**The density and formation energy of crystals that contain silicon**

Calculations with PBE in CP2K 2026.2 gave the density and formation energy of 11 crystals that contain silicon. The table below shows the results.

| crystal | density (g/cm³) | formation energy (eV/atom) |
|---|---|---|
| Hf2NiPtSi2 (P2_1/m) | 11.94 | -1.0143 |
| VCo2PdSi2 (P2_1/m) | 7.42 | -0.4856 |
| Ni3PdPt2Si2 (Pm) | 11.65 | -0.4500 |
| Pd3Pt3Si2 (Pmmm) | 13.51 | -0.3503 |
| Ge2SiN4 (Pm) | 4.51 | -0.3431 |
| Co3Ru2Si10 (R-3m) | 5.31 | -0.3232 |
| CaSc2Si2 (P4mm) | 2.08 | -0.2673 |
| Si5Ge3 (R3m) | 3.44 | 0.0191 |
| TaSi3Ge2C2 (P3m1) | 6.22 | 0.1822 |
| Si5Sn2 (R3m) | 3.65 | 0.1863 |
| Si4PbC5 (I-4m2) | 5.29 | 0.2015 |

The formation energy and the density tend to move in opposite directions. A higher formation energy usually goes with a lower density. The tendency does not hold for Si4PbC5 and CaSc2Si2. The formation energy of Si4PbC5 is higher: 0.2015 eV/atom against -0.2673 eV/atom. But its density is higher: 5.29 g/cm³ against 2.08 g/cm³. The 3 crystals that contain platinum have a mean density of 12.37 g/cm³. The others have a mean of 4.74 g/cm³. PBE usually gives volumes slightly larger than measured ones. Its densities are therefore slightly too low.